## Table of minimum direct gaps for crystals of space group R3m

This entry holds the minimum direct gaps of 11 crystals of space group R3m, as calculated with HSE06 in VASP. Structural relaxation was done beforehand with r2SCAN+rVV10. The mean atomic mass needs no calculation, since it follows from the formula of each crystal.

\begin{tabular}{lrr}
\hline
crystal & minimum direct gap (eV) & mean atomic mass (u) \\
\hline
BN & 6.120 & 12.41 \\
ScGe2BiS5 & 0.634 & 62.17 \\
GeSb2S4 & 0.386 & 63.48 \\
Sn4TeS7 & 0.667 & 68.91 \\
WS2 & 2.322 & 82.65 \\
ScGe2BiSe5 & 0.554 & 88.23 \\
W4TeS7 & 2.123 & 90.62 \\
Ge4SnTe4Se & 0.881 & 99.86 \\
Ge3Sb2Te4Se2 & 0.415 & 102.70 \\
ScGe2BiTe5 & 0.726 & 115.24 \\
Ge2BiSbTe5 & 0.493 & 123.78 \\
\hline
\end{tabular}

Sorting by mean atomic mass does not bring the minimum direct gaps into any recognisable order.